**Maximum zone-centre phonon frequency without LO shift and elastic constant C11 across crystals of space group R3m**

For 10 crystals of space group R3m, the maximum zone-centre phonon frequency without LO shift and elastic constant C11 below were calculated with PBE+D3(BJ) in VASP 6.6.1.

| crystal | max. phonon at Γ, no LO shift (cm⁻¹) | C11 (GPa) |
|---|---|---|
| CeZrS2O2 | 495 | 137.1 |
| Al2SeS | 477 | 102.7 |
| AsPTe2Se | 293 | 116.2 |
| BiPTe2S | 279 | 89.4 |
| Sc2TeSe2 | 279 | 95.2 |
| BiPTe2Se | 263 | 96.9 |
| NiICl | 223 | 79.5 |
| As2Te2Se | 209 | 104.5 |
| Sb2Te2Se | 179 | 85.4 |
| Bi2Te2Se | 152 | 78.5 |

CeZrS2O2 has the highest elastic constant C11 in the table (137.1 GPa), and Bi2Te2Se has the lowest (78.5 GPa). As a rule, a higher maximum zone-centre phonon frequency without LO shift goes with a higher elastic constant C11 in this table. One exception: BiPTe2S has a higher maximum zone-centre phonon frequency without LO shift than As2Te2Se (279 cm⁻¹ against 209 cm⁻¹), while its elastic constant C11 is lower (89.4 GPa against 104.5 GPa).